Calculations with r2SCAN in VASP 6.6.1 gave the heat capacity at 300 K, Grüneisen parameter, linear thermal expansion coefficient at 300 K and transverse speed of sound of the 12 crystals that contain silicon listed here.

```
crystal     structure  isobaric heat capacity at 300 K (J/(K·mol of atoms))  Grüneisen parameter at 300 K  linear thermal expansion at 300 K (×10⁻⁶/K)  transverse speed of sound (km/s)
Cu2HgSiS4       I-42m                                                  22.4                          1.19                                          9.5                             2.425
Co3NiSi4           R3                                                  21.8                          1.89                                          8.8                             4.200
Si3SnO8          Pmmm                                                  15.7                          1.36                                          4.8                             5.715
NiSi2        fluorite                                                  21.8                          1.73                                          9.9                             3.473
HfPtSi           Pnma                                                  23.0                          2.07                                          7.8                             2.829
NbSi             Cmcm                                                  22.1                          1.86                                          7.5                             4.025
SiGe             Pmma                                                  21.5                          0.65                                          4.2                             4.015
TiSi3O8          Pmmm                                                  15.3                          1.31                                          4.7                             6.556
CdSiAsP    I2_12_12_1                                                  22.1                          0.73                                          5.2                             2.913
SiGe            P-6m2                                                  21.4                          0.63                                          4.1                             3.945
Si3GeO8          Pmmm                                                  14.6                          1.23                                          4.2                             6.498
Si7C             Amm2                                                  19.1                          0.50                                          2.9                             5.525
```

The calculated transverse speed of sound was highest for TiSi3O8 (6.556 km/s) and lowest for Cu2HgSiS4 (2.425 km/s). Crystals with a higher heat capacity at 300 K mostly had a lower transverse speed of sound.

Co3NiSi4 and SiGe (P-6m2) did not follow this tendency. Co3NiSi4 had the higher heat capacity at 300 K of the two (21.8 J/(K·mol of atoms) against 21.4 J/(K·mol of atoms)), but its transverse speed of sound of 4.200 km/s was higher than the 3.945 km/s of SiGe (P-6m2). Another exception was found for NbSi and NiSi2. The heat capacity at 300 K of NbSi, 22.1 J/(K·mol of atoms), was higher than that of NiSi2, 21.8 J/(K·mol of atoms), but the transverse speed of sound of NbSi, 4.025 km/s, was higher than that of NiSi2, 3.473 km/s.